The table below lists the maximum atomic spin moment and formation energy of 9 crystals of space group P-1 that contain oxygen, as calculated with PBE+U in VASP 6.6.1.

```json
[
  {"crystal": "K3Mn2NiO6", "max. spin moment of an atom (μB)": 3.8, "formation energy (eV/atom)": -1.74},
  {"crystal": "V3CoAg3O8", "max. spin moment of an atom (μB)": 2.7, "formation energy (eV/atom)": -1.70},
  {"crystal": "TiVMn2O6", "max. spin moment of an atom (μB)": 4.6, "formation energy (eV/atom)": -2.59},
  {"crystal": "RbFe2P6O18", "max. spin moment of an atom (μB)": 4.4, "formation energy (eV/atom)": -2.53},
  {"crystal": "V2FeCoO6", "max. spin moment of an atom (μB)": 3.7, "formation energy (eV/atom)": -2.02},
  {"crystal": "Na4VTeO6", "max. spin moment of an atom (μB)": 2.5, "formation energy (eV/atom)": -1.97},
  {"crystal": "K3MnSi2O7", "max. spin moment of an atom (μB)": 3.9, "formation energy (eV/atom)": -2.60},
  {"crystal": "Rb4MnO3", "max. spin moment of an atom (μB)": 4.4, "formation energy (eV/atom)": -1.43},
  {"crystal": "Li6NiB4O10", "max. spin moment of an atom (μB)": 1.8, "formation energy (eV/atom)": -2.55}
]
```

No tendency linking the formation energy to the maximum atomic spin moment could be identified from these data.